The outward shift of the neighbours, maximum shift of a host atom and density of states near the Fermi level of point defects in crystals that contain nitrogen, calculated

For 7 point defects in crystals that contain nitrogen, the table shows outward shift of the neighbours, maximum shift of a host atom and density of states near the Fermi level. These are results of LDA calculations run in the unnamed plane-wave code.

| crystal | crystal structure | defect | mean outward shift of neighbours (Å) | max. shift of a host atom (Å) | DOS within 0.4 eV of the Fermi level (states/eV per atom) |
|---|---|---|---|---|---|
| TaNbN2 | Imm2 | Ta vacancy, cell of 31 atoms | 0.119 | 0.14 | 0.22 |
| MoN | P6_3/mmc | N vacancy, cell of 31 atoms | -0.002 | 0.06 | 0.41 |
| Zr3HfTiN5 | R3m | N vacancy (site 2 of 5), cell of 39 atoms | 0.063 | 0.10 | 0.34 |
| NbN | WC type | N vacancy, cell of 35 atoms | 0.010 | 0.02 | 0.24 |
| Ti2InN | P6_3/mmc | Ti vacancy, cell of 31 atoms | 0.075 | 0.09 | 0.45 |
| Zr2NbMoN4 | Pmm2 | Nb vacancy, cell of 31 atoms | 0.115 | 0.16 | 0.34 |
| Zr4CN3 | P4/mmm | Zr vacancy (site 3 of 3), +2.4% biaxial strain in the (001) plane, cell of 31 atoms | 0.102 | 0.13 | 0.26 |

Of the crystals listed, the Ta vacancy in TaNbN2 has the largest outward shift of the neighbours (0.119 Å). The smallest belongs to the N vacancy in MoN (-0.002 Å). A larger maximum shift of a host atom tends to go with a larger outward shift of the neighbours, though not in every case. The N vacancy in MoN and the N vacancy in NbN are an exception. The maximum shift of a host atom of the N vacancy in MoN, 0.06 Å, exceeds that of the N vacancy in NbN, 0.02 Å, yet the outward shift of the neighbours of the N vacancy in MoN is smaller: -0.002 Å against 0.010 Å. Among the crystals, the 3 that contain zirconium average 0.093 Å in outward shift of the neighbours. The others average 0.050 Å.